Here we give calculated volume per atom, density of states near the Fermi level and formation energy for 10 crystals of space group P-6m2. All values come from LDA runs in Quantum ESPRESSO 7.5. Densities from LDA are usually slightly too high, since its volumes are slightly smaller than measured.

```
crystal    volume per atom (Å³)  DOS within 0.2 eV of the Fermi level (states/eV per atom)  formation energy (eV/atom)
HfTaN2                     10.6                                                       0.31                     -1.8179
TiMoN2                      9.3                                                       0.57                     -1.3887
SrAlGe                     23.8                                                       0.40                     -0.5386
BaAlGe                     26.7                                                       0.58                     -0.5315
Cr3Co3Ir2                  11.1                                                       1.01                     -0.0960
Ru3Mo                      13.6                                                       0.92                      0.0425
CrBC                        7.1                                                       0.70                      0.1706
MoBC                        8.3                                                       0.46                      0.3104
MnPd3B2C2                   9.9                                                       0.36                      0.4537
WBC                         8.8                                                       0.51                      0.5866
```

Of all entries, Cr3Co3Ir2 has the highest density of states near the Fermi level, at 1.01 states/eV per atom, and HfTaN2 the lowest, at 0.31 states/eV per atom. Comparing volume per atom with density of states near the Fermi level across the table reveals no clear pattern.